Calculated lattice parameter a and band gap of 10 crystals of space group Pnnm. Method LDA, program CP2K.

| crystal | a (Å) | band gap (eV) |
|---|---|---|
| FeSb2 | 5.7435 | 0.0 |
| MnO2 | 4.2817 | 0.0 |
| CuSe2 | 4.9482 | 0.0 |
| FeB4 | 4.4399 | 0.0 |
| InTe | 4.5804 | 0.0 |
| NiSb2 | 5.1330 | 0.0 |
| AlSe | 5.6277 | 1.4 |
| CdCl2 | 5.8366 | 2.5 |
| CaBr2 | 6.3301 | 4.3 |
| CaCl2 | 6.0283 | 5.2 |

Lattice parameter a is largest for CaBr2 (6.3301 Å) and smallest for MnO2 (4.2817 Å). Where band gap is larger, lattice parameter a is mostly larger as well. For AlSe the band gap is larger than for FeSb2 (1.4 eV, 0.0 eV), but the lattice parameter a is smaller (5.6277 Å, 5.7435 Å).